Computed minimum direct gaps, crystals that contain lead

For 9 crystals that contain lead, minimum direct gaps were calculated with LDA, using VASP. The results are collected below. The geometries come from a prior relaxation with r2SCAN. The mean atomic mass needs no calculation, since it follows from each formula.

```
crystal    structure  mean atomic mass (u)  minimum direct gap (eV)
TiAl2PbO6     P4/mmm                    41                    0.961
CaTi2PbO6       Pmm2                    44                    2.705
ZrAl2PbO6     P4/mmm                    45                    2.620
HfSi2PbO8       Imm2                    47                    1.422
HfAl2PbO6     P4/mmm                    54                    2.959
BaTi2PbO6       Pmm2                    54                    2.200
ScNbPb2O6       Pmm2                    65                    2.276
ZrHfPb2O6     P4/mmm                    78                    2.309
SiPb2Se4      P2_1/c                   108                    1.688
```

At 2.959 eV, the minimum direct gap of HfAl2PbO6 is the largest in the table. At 0.961 eV, that of TiAl2PbO6 is the smallest. Mean atomic mass and minimum direct gap do not appear to be linked in any clear way here. In TiAl2PbO6 0.961 eV, ZrAl2PbO6 2.620 eV, HfAl2PbO6 2.959 eV, each step down the group raises the minimum direct gap.